For 10 crystals of space group I4_1/amd that contain nitrogen, the lattice parameter a and formation energy were calculated with PBE in Quantum ESPRESSO. The results are listed in the table below.

```
crystal  a (Å)  formation energy (eV/atom)
BaLi4N2   3.86                       -0.42
YInN2     4.89                       -0.70
YGaN2     4.87                       -0.77
YAlN2     4.74                       -1.21
Ti2N      4.15                       -1.32
HfNbN2    4.49                       -1.37
TiNbN2    4.34                       -1.38
ScAlN2    4.39                       -1.44
ZrHfN2    4.57                       -1.74
YScN2     4.74                       -1.76
```

Sorted by formation energy, the crystals show no systematic order in lattice parameter a. Of the crystals listed, BaLi4N2 has the highest formation energy, -0.42 eV/atom, and YScN2 has the lowest, -1.76 eV/atom. The formation energy increases at each step of the series YAlN2 -1.21 eV/atom, YGaN2 -0.77 eV/atom, YInN2 -0.70 eV/atom, in which only one element changes, moving down a group of the periodic table.